VASP 6.6.1 calculations with mBJ gave the band gaps of the 7 crystals of space group R-3m in the table. All crystal structures had been relaxed with PBE before these calculations. Unlike the other columns, the mean atomic mass is fixed by the formula alone.

| crystal | mean atomic mass (u) | band gap (eV) |
|---|---|---|
| Pb2TeSe | 155.2 | 1.12 |
| Sr4Se3S | 77.4 | 3.22 |
| CsCuF2 | 58.6 | 1.46 |
| Zr3Ge3N8 | 43.1 | 2.23 |
| InAlN2 | 42.5 | 2.61 |
| LiScF4 | 21.3 | 6.81 |
| MgO2 | 18.8 | 4.81 |

The largest band gap belongs to LiScF4, at 6.81 eV, and the smallest band gap to Pb2TeSe, at 1.12 eV. Sorting by band gap roughly reverses the order by mean atomic mass, with lower mean atomic masses mostly among crystals of larger band gap. An exception: Sr4Se3S has a larger band gap than Zr3Ge3N8 (3.22 eV against 2.23 eV), yet its mean atomic mass is higher (77.4 u against 43.1 u).